**Comparison of Fermi velocity, density, formation energy and product of resistivity and mean free path across crystals of two elements**

For 9 crystals of two elements, we calculated the Fermi velocity, density, formation energy and product of resistivity and mean free path with PBEsol in VASP 6.6.1, and the results are collected below.

| crystal | mean Fermi velocity (×10⁵ m/s) | density (g/cm³) | formation energy (eV/atom) | resistivity × mean free path (×10⁻¹⁶ Ω m²) |
|---|---|---|---|---|
| CoCu3 (Pmm2) | 2.91 | 9.3 | 0.14 | 7.448 |
| LiCu2 (P6/mmm) | 9.92 | 6.1 | 0.05 | 8.220 |
| Pt3Rh (Cmmm) | 3.42 | 19.5 | 0.00 | 3.633 |
| LiCd (Fd-3m) | 10.35 | 5.5 | -0.27 | 9.996 |
| ZrAs (wurtzite) | 1.62 | 5.3 | -0.34 | 10.569 |
| FeNi (Pmmn) | 2.84 | 8.8 | 0.00 | 7.578 |
| CrAl2 (P6/mmm) | 2.54 | 4.4 | 0.06 | 11.257 |
| Pd3Pt (P-6m2) | 2.53 | 14.5 | 0.03 | 4.519 |
| ZnAl (Fd-3m) | 13.38 | 4.8 | 0.15 | 5.307 |

On the whole, crystals with a higher density have a smaller product of resistivity and mean free path, though the trend is not strict. One exception is LiCu2 against ZnAl: LiCu2 has the higher density (6.1 g/cm³ against 4.8 g/cm³), yet its product of resistivity and mean free path is larger, at 8.220 ×10⁻¹⁶ Ω m² compared with 5.307 ×10⁻¹⁶ Ω m².